## Computed electron affinity, ionisation energy and mean nearest-neighbour distance across sheets that contain tungsten

Below are the electron affinity, ionisation energy and mean nearest-neighbour distance of 12 sheets that contain tungsten. All values come from PBE+D3(BJ) calculations run in GPAW.

| crystal | form | electron affinity (eV) | ionisation energy (eV) | mean nearest-neighbour distance (Å) |
|---|---|---|---|---|
| W2TeSe3 | 2 layers | 3.42 | 4.44 | 2.57 |
| WSe2 | turned 180°, Se over a hollow | 3.60 | 4.97 | 2.54 |
| WSeS | single layer | 3.64 | 5.33 | 2.46 |
| WMoTe4 | 3 layers | 3.83 | 4.63 | 2.73 |
| W2MoS6 | single layer | 3.96 | 5.77 | 2.41 |
| ZnWO4 | single layer | 4.08 | 7.62 | 1.86 |
| W2SeS3 | 2 layers | 4.13 | 5.47 | 2.43 |
| WMoS4 | 3 layers | 4.26 | 5.25 | 2.40 |
| WS3 | single layer | 4.69 | 5.82 | 2.21 |
| WO2 | 4 layers | 4.96 | 6.08 | 2.05 |
| WMoO4 | single layer | 5.40 | 6.56 | 2.03 |
| NbWS4 | single layer | 5.80 | 5.83 | 2.42 |

Crystals with a larger mean nearest-neighbour distance mostly have a lower ionisation energy, though not in every case. The trend does not hold for W2SeS3 and WMoS4. Although W2SeS3 has the larger mean nearest-neighbour distance (2.43 Å against 2.40 Å), its ionisation energy is higher: 5.47 eV against 5.25 eV. Ranked by mean nearest-neighbour distance, WMoTe4 stands at the top with 2.73 Å and ZnWO4 at the bottom with 1.86 Å.